Crystals that contain yttrium: density and mean nearest-neighbour distance

For 9 crystals that contain yttrium we computed the density and mean nearest-neighbour distance with LDA in GPAW 26.7.0, and the results are collected in the table. The mean atomic mass in the table is not a result of the calculations but follows directly from the formula.

| crystal | density (g/cm³) | mean nearest-neighbour distance (Å) | mean atomic mass (u) |
|---|---|---|---|
| YInAg2Au2 (Imm2) | 11.87 | 2.848 | 135.6 |
| LuYNi2Sb2 (P-4m2) | 8.90 | 2.660 | 104.1 |
| YIn (CsCl type) | 6.92 | 3.167 | 101.9 |
| Y3InAg2 (P-3m1) | 7.22 | 3.029 | 99.5 |
| Y6InPbC2 (P4/mmm) | 6.58 | 2.598 | 87.9 |
| LaYN2 (P4/mmm) | 6.67 | 2.515 | 64.0 |
| LuYMgO4 (I4mm) | 7.47 | 1.986 | 50.3 |
| LuYAl2O6 (P4/mmm) | 7.14 | 1.968 | 41.4 |
| YOF (R-3m) | 5.57 | 2.266 | 41.3 |

Sorted from the largest mean nearest-neighbour distance to the smallest mean nearest-neighbour distance, the list starts with YIn at 3.167 Å and ends with LuYAl2O6 at 1.968 Å. A higher mean atomic mass is usually found in the crystals with a larger mean nearest-neighbour distance, although not in every case. An example that breaks the trend is YIn, which has a larger mean nearest-neighbour distance than YInAg2Au2 (3.167 Å and 2.848 Å) but a mean atomic mass that is lower (101.9 u and 135.6 u).